Table of ionisation energy, electron affinity and band gap for films that contain gallium

The ionisation energy, electron affinity and band gap given here for 17 films that contain gallium are results of r2SCAN+rVV10 calculations run in VASP. The crystal structures had been relaxed beforehand with a different method, PBEsol.

| crystal | crystal structure | film | ionisation energy (eV) | electron affinity (eV) | band gap (eV) |
|---|---|---|---|---|---|
| GaBi(110) | zinc blende | 9.0 Å | 4.19 | 3.96 | 0.233 |
| Ga5Sb2As3(110) | – | 10 Å, Sb at the surface | 4.66 | 4.12 | 0.532 |
| GaInSbP(11-20) | P3m1 | 8.4 Å | 5.04 | 3.90 | 1.135 |
| Ga5Sb4As(010) | Cm | 4.3 Å | 5.08 | 3.86 | 1.224 |
| Ga4AsPN2(11-20) | – | 7 Å, P at the surface | 5.29 | 4.43 | 0.859 |
| GaCuSeS(11-20) | P3m1 | 7.7 Å | 5.29 | 4.34 | 0.956 |
| AlGa4As4P(100) | I-4m2 | 8.0 Å | 5.37 | 4.10 | 1.272 |
| Ga2In2AsP2N(11-20) | – | 8 Å, N at the surface | 5.40 | 4.09 | 1.304 |
| AlGaInN3(010) | Cm | 14.7 Å | 5.43 | 3.83 | 1.597 |
| GaInAsP(11-20) | – | 8 Å, As at the surface | 5.45 | 3.76 | 1.694 |
| GaInN2(11-20) | P3m1 | 10.1 Å | 5.58 | 4.57 | 1.009 |
| Li2AlGaO4(010) | C2/m | 4.3 Å | 5.60 | 3.10 | 2.501 |
| AlGaInP3(010) | Imm2 | 7.9 Å | 5.63 | 4.18 | 1.448 |
| GaN(10-10) | wurtzite | 5.5 Å | 5.98 | 3.75 | 2.230 |
| Li2Ga2SeS3(11-20) | – | 8 Å, Se at the surface | 6.29 | 3.89 | 2.400 |
| LiGaS2(11-20) | – | 8 Å, S at the surface | 6.37 | 3.80 | 2.568 |
| GaBiO3(11-20) | R3c | 11.0 Å | 6.73 | 3.98 | 2.744 |

The values of band gap span from 2.744 eV for GaBiO3(11-20) down to 0.233 eV for GaBi(110). Most crystals with a higher ionisation energy also show a larger band gap. GaInN2(11-20) has a higher ionisation energy than AlGa4As4P(100), 5.58 eV against 5.37 eV. Its band gap is nevertheless smaller, 1.009 eV against 1.272 eV. Li2AlGaO4(010) and AlGaInP3(010) have nearly the same ionisation energy (5.60 eV and 5.63 eV) but clearly different band gaps (2.501 eV and 1.448 eV). Crystals that contain lithium, 3 in number, have a mean band gap of 2.490 eV, while the rest average 1.303 eV.